What you see in the table are the maximum shift of a host atom, density of states near the Fermi level and outward shift of the neighbours of 12 point defects in crystals that contain aluminium, calculated with PBEsol using VASP.

| crystal | crystal structure | defect | max. shift of a host atom (Å) | DOS within 0.4 eV of the Fermi level (states/eV per atom) | mean outward shift of neighbours (Å) |
|---|---|---|---|---|---|
| AlGaAsN | R3m | As vacancy, cell of 27 atoms | 0.5 | 0.1 | −0.211 |
| ZrAl2 | P6_3/mmc | Al vacancy (site 1 of 2), cell of 35 atoms | 0.3 | 0.5 | −0.168 |
| AlSb | – | Al-on-Sb antisite, sheet, cell of 36 atoms | 0.3 | 0.5 | −0.136 |
| AlGa2Sb2P | P3m1 | Al-on-Sb antisite (next to 1 Al and 3 Ga), cell of 24 atoms | 0.1 | 0.2 | −0.082 |
| TaNbAl6 | C2/m | Al vacancy (next to 8 Al, 1 Nb and 3 Ta), cell of 23 atoms | 0.1 | 0.4 | −0.053 |
| ZnAl6Pd | Pmmm | Al vacancy (site 1 of 3), cell of 31 atoms | 0.1 | 0.4 | −0.034 |
| Al3CuPt | P3m1 | Cu-on-Al antisite (next to 6 Al, 3 Cu and 2 Pt), cell of 30 atoms | 0.1 | 0.2 | −0.031 |
| TiAl | P4/mmm | Ti-on-Al antisite, cell of 32 atoms | 0.0 | 0.9 | −0.019 |
| AlCu3 | Cu3Au type | Cu-on-Al antisite, cell of 32 atoms | 0.0 | 0.3 | −0.014 |
| Al5Ag3 | Amm2 | Al-on-Ag antisite (next to 4 Ag and 8 Al), cell of 32 atoms | 0.0 | 0.3 | −0.004 |
| AlRu | CsCl type | Ru vacancy, cell of 31 atoms | 0.0 | 0.7 | 0.001 |
| Ti2Al12WMo | I4/mmm | Al-on-Ti antisite, cell of 32 atoms | 0.0 | 0.4 | 0.028 |

Of all the crystals here, the Al-on-Ti antisite in Ti2Al12WMo has the largest outward shift of the neighbours, at 0.028 Å, and the As vacancy in AlGaAsN has the smallest, at −0.211 Å. The maximum shift of a host atom and the outward shift of the neighbours mostly pull in opposite directions here. Where the maximum shift of a host atom is larger, the outward shift of the neighbours is usually smaller.